The table lists the band gap and effective hole mass of 8 crystals that contain tin, calculated with r2SCAN in the unnamed plane-wave code. The structures entering these calculations are those obtained earlier by relaxation with PBEsol.

| crystal | structure | band gap (eV) | hole mass (mₑ) |
|---|---|---|---|
| Si3Ge5Sn2 | C2 | 0.7 | 0.11 |
| Si4GeSn | P-1 | 0.6 | 0.17 |
| SnCS4 | C2/m | 1.1 | 0.21 |
| Li4Cd2GeSnS8 | Pm | 2.6 | 0.82 |
| ZnSn5O6 | Cm | 1.0 | 0.96 |
| MgCdGeSnO6 | R3 | 2.2 | 1.91 |
| HfSiSn2O8 | P3m1 | 3.5 | 3.17 |
| Al4SnO8 | C2/m | 4.3 | 4.24 |

On the whole, a larger band gap goes with a larger effective hole mass. The tendency does not hold for Si3Ge5Sn2 and Si4GeSn. Although Si3Ge5Sn2 has a larger band gap (0.7 eV, compared with 0.6 eV), its effective hole mass is smaller: 0.11 mₑ against 0.17 mₑ. The 4 crystals that contain oxygen have a mean band gap of 2.8 eV, the others one of 1.2 eV.